### Volume per atom, density of states near the Fermi level and density calculated for crystals that contain tantalum

We report here the volume per atom, density of states near the Fermi level and density of 18 crystals that contain tantalum, as calculated at the PBE+rVV10L level in VASP 6.6.1. The column for mean atomic mass requires no calculation, since it is fixed by the formula of each crystal.

```
crystal       structure  mean atomic mass (u)  volume per atom (Å³)  DOS within 0.2 eV of the Fermi level (states/eV per atom)  density (g/cm³)
Ba2ZrTaO6        P4/mmm                 64.28                  14.4                                                        0.2            7.418
TaAl3            I4/mmm                 65.47                  15.9                                                        0.2            6.853
TaB2             P6/mmm                 67.52                   9.2                                                        0.3           12.187
TaVMoP3             P-6                 70.13                  14.5                                                        0.5            8.026
TaNbN2             Pmm2                 75.47                  11.0                                                        0.1           11.424
TaNbMoP3            P-6                 77.12                  15.4                                                        0.4            8.332
TaNbP2            P-6m2                 83.95                  15.9                                                        0.2            8.748
Ta2Al3Ru3          Pmmm                 93.26                  15.1                                                        0.5           10.264
TaC         zinc blende                 96.48                  14.0                                                        0.4           11.417
TaN           NiAs type                 97.48                  10.7                                                        0.2           15.134
TaCoNiRu          F-43m                 99.91                  13.5                                                        1.1           12.277
Ta2Ni3Ru3          Pmmm                105.15                  13.5                                                        0.9           12.947
Ta2Co3Ru3          Pmmm                105.24                  13.3                                                        1.1           13.109
TaCu             P4/mmm                122.25                  15.0                                                        0.9           13.531
Ta2Nb3             R-3m                128.12                  18.0                                                        1.3           11.822
Ta2Mo3             R-3m                129.95                  16.6                                                        0.5           13.031
Ta2Ni      antifluorite                140.20                  17.4                                                        1.2           13.371
TaRu          CsCl type                141.01                  15.8                                                        1.5           14.774
```

In general, the density tends to be higher where the mean atomic mass is higher. The comparison of Ta2Nb3 with TaN runs counter to this trend. Although Ta2Nb3 has the higher mean atomic mass of the two (128.12 u against 97.48 u), its density is lower (11.822 g/cm³ against 15.134 g/cm³). The volume per atom of Ta2Nb3, 18.0 Å³, exceeds that of TaN, 10.7 Å³, by enough to outweigh its heavier atoms, so Ta2Nb3 is the less dense crystal. With mean atomic masses of 96.48 u and 97.48 u, TaC and TaN are nearly matched, but the density of TaC is 11.417 g/cm³ and that of TaN is 15.134 g/cm³. The mean density is 8.369 g/cm³ for the 3 crystals that contain phosphorus and 11.971 g/cm³ for those that do not.